Calculated Debye temperature and volume per atom for crystals of space group P2/m

This entry gives Debye temperature and volume per atom for 16 crystals of space group P2/m. The values come from MACE-MPA-0 calculations in MACE.

| crystal | elastic Debye temperature (K) | volume per atom (Å³) |
|---|---|---|
| CrFeB8 | 1143.84 | 7.293 |
| SiGeSn2O8 | 650.83 | 10.670 |
| Mg2ZnGeO4 | 473.58 | 10.873 |
| Hf3GeO8 | 494.74 | 11.991 |
| ZnFe6Ge | 350.92 | 12.474 |
| Fe5Co2NiPt2 | 358.03 | 12.679 |
| CoCu2Pt | 340.05 | 12.855 |
| Ta2W2CN | 339.97 | 12.922 |
| Y2GaInN4 | 409.14 | 13.054 |
| Al2CuRh | 407.70 | 13.806 |
| Ni2Pt3Ru5 | 409.10 | 13.905 |
| BaSrSb4O12 | 382.85 | 15.735 |
| LiMgGa2 | 279.58 | 17.517 |
| Co3PtTe4 | 232.36 | 19.093 |
| Pd5PtSn8 | 191.39 | 22.087 |
| Sn4Te2SeS | 199.12 | 29.471 |

A higher Debye temperature mostly goes with a smaller volume per atom in this table. Compare Y2GaInN4 with ZnFe6Ge. Y2GaInN4 has the higher Debye temperature (409.14 K against 350.92 K), but its volume per atom is larger (13.054 Å³ against 12.474 Å³). A further case runs against the trend. Ni2Pt3Ru5 has a higher Debye temperature than CoCu2Pt (409.10 K and 340.05 K). Even so, the volume per atom of Ni2Pt3Ru5 is larger than that of CoCu2Pt (13.905 Å³ and 12.855 Å³). CrFeB8 has the highest Debye temperature in the table, 1143.84 K. Pd5PtSn8 has the lowest Debye temperature, 191.39 K. Not every crystal here is known to be makeable. Some are only hypothetical.